## Crystals of space group P-3m1: band gaps

The table below lists the band gaps of 10 crystals of space group P-3m1, as calculated with G0W0@PBE in ABINIT. The crystal structures had been relaxed beforehand with PBEsol. The mean atomic mass given in the table is not a result of the calculations but follows directly from the formula.

| crystal | band gap (eV) | mean atomic mass (u) |
|---|---|---|
| BaPb2S3 | 1.8 | 108.0 |
| BaSr2S3 | 3.7 | 68.1 |
| Cs2NaCl3 | 7.4 | 65.9 |
| K2PtC2 | 1.5 | 59.5 |
| InF3 | 6.1 | 43.0 |
| Ca3P2 | 1.9 | 36.4 |
| Sc2O3 | 5.4 | 27.6 |
| Mg2ZnO3 | 5.1 | 27.0 |
| CaMg2N2 | 3.2 | 23.3 |
| MgBe2N2 | 5.7 | 14.1 |

The band gap ranges from 1.5 eV for K2PtC2 to 7.4 eV for Cs2NaCl3. The table offers no clear connection between the mean atomic mass of a crystal and its band gap.